For this screening we calculated the density and volume per atom of 9 crystals of space group R-3 using SevenNet-l3i5+D3(BJ) as implemented in SevenNet 0.13.0, and the results are collected in the table. The mean atomic mass listed for each crystal is fixed by its formula and is not an outcome of the calculations.

```
crystal    density (g/cm³)  volume per atom (Å³)  mean atomic mass (u)
Li8ZrO6              3.051                 8.808                  16.2
ScAlO3               3.946                10.094                  24.0
MgSiO3               3.763                 8.860                  20.1
Al3InO6              5.027                 9.636                  29.2
ScInO3               5.575                12.377                  41.6
La2ScAlO6            6.127                12.080                  44.6
Ba2Hf7S16            6.100                22.182                  81.5
In6WO12              7.359                12.646                  56.0
Li8PbO6              4.361                 9.106                  23.9
```

Sorting the table by volume per atom shows that the mean atomic mass mostly increases along with it, in the sense that a larger volume per atom tends to go with a higher mean atomic mass. Compare ScAlO3 with Al3InO6: the volume per atom is larger for ScAlO3 (10.094 Å³ against 9.636 Å³), while the mean atomic mass is lower (24.0 u against 29.2 u). At the top of the range, the volume per atom of Ba2Hf7S16 is largest, at 22.182 Å³. At the bottom sits Li8ZrO6, with 8.808 Å³.